### Calculated formation energy and volume per atom for crystals of three elements

I ran PET-OMat-S+D3(BJ) calculations in UPET for 11 crystals of three elements, and the table collects their formation energy and volume per atom. The mean atomic mass is not a calculated result. It follows from the formula.

```
crystal    structure  formation energy (eV/atom)  mean atomic mass (u)  volume per atom (Å³)
Sc4InN5         I4/m                       -1.66                 36.47                 11.52
LiAl5S8        F-43m                       -1.26                 28.45                 17.50
Mo2TeS3           Cm                       -0.82                 69.28                 19.17
Al2InN3         Immm                       -0.74                 35.13                  9.80
ZnSiN2           R3m                       -0.63                 30.37                 10.49
In4Se3S         P3m1                       -0.51                 91.03                 28.56
BiSbS3          C2/m                       -0.36                 85.38                 24.03
SrReH9      P6_3/mmc                       -0.32                 25.72                  8.84
Ga2In3As5        R3m                       -0.19                 85.85                 26.35
ZnPbTe2       P6_3mc                       -0.18                131.94                 34.09
Hg4Se3S           Pm                       -0.14                133.92                 26.01
```

Of all entries, ZnPbTe2 has the largest volume per atom, at 34.09 Å³, and SrReH9 has the smallest, at 8.84 Å³. Crystals with a larger volume per atom mostly have a higher mean atomic mass as well, though not in every case. One exception is LiAl5S8: its volume per atom is larger than that of Al2InN3 (17.50 Å³ against 9.80 Å³), yet its mean atomic mass is lower (28.45 u against 35.13 u). I also found In4Se3S and Hg4Se3S going against it. With 28.56 Å³ against 26.01 Å³, In4Se3S has a larger volume per atom than Hg4Se3S, while its mean atomic mass of 91.03 u is lower than that of Hg4Se3S, which is 133.92 u. Of the entries, 3 contain nitrogen. Their mean volume per atom is 10.60 Å³, while the other crystals come to 23.07 Å³.